**Crystals of space group Pm-3m: mean nearest-neighbour distance, formation energy and density**

The table below gives the mean nearest-neighbour distance, formation energy and density of 13 crystals of space group Pm-3m, calculated with MS2 in VASP. The mean atomic mass requires no calculation, being determined by the formula.

```
crystal	mean nearest-neighbour distance (Å)	formation energy (eV/atom)	mean atomic mass (u)	density (g/cm³)
Ti3NbH8	1.9165	-0.4898	20.38	4.646
LaB6	1.8502	-0.5699	29.11	4.788
Ca3GeN	2.5872	-0.7377	41.37	3.148
Zr4C3N	2.3332	-1.2130	51.87	6.781
Y3AlO	2.5502	-1.4615	61.94	4.921
Y3GaO	2.5289	-1.5043	70.49	5.743
Y3InO	2.5745	-1.5495	79.51	6.140
LaGa6	2.5357	0.2488	79.61	4.733
TiTa3C4	2.2102	-0.7095	79.85	12.281
Ta3VC4	2.1957	-0.5141	80.23	12.586
YRh3C	2.2435	-0.4364	81.93	9.560
Hf4C3N	2.2917	-1.2684	95.50	13.175
Ta3WC4	2.2117	-0.3432	96.84	14.865
```

On the whole, a higher mean atomic mass goes with a higher density. The tendency does not hold for LaGa6 and Zr4C3N. Here the crystal with the higher mean atomic mass, LaGa6 (79.61 u against 51.87 u), has the lower density (4.733 g/cm³ against 6.781 g/cm³). The lower density of LaGa6 compared with Zr4C3N, despite its heavier atoms, comes from its larger volume per atom, 27.93 Å³ as opposed to 12.70 Å³. Density is mean atomic mass over volume per atom. For the 3 crystals that contain tantalum, the density averages 13.244 g/cm³. The remaining entries average 6.364 g/cm³. Replacing one element by the next in its group raises the density each time: Y3AlO 4.921 g/cm³, Y3GaO 5.743 g/cm³, Y3InO 6.140 g/cm³.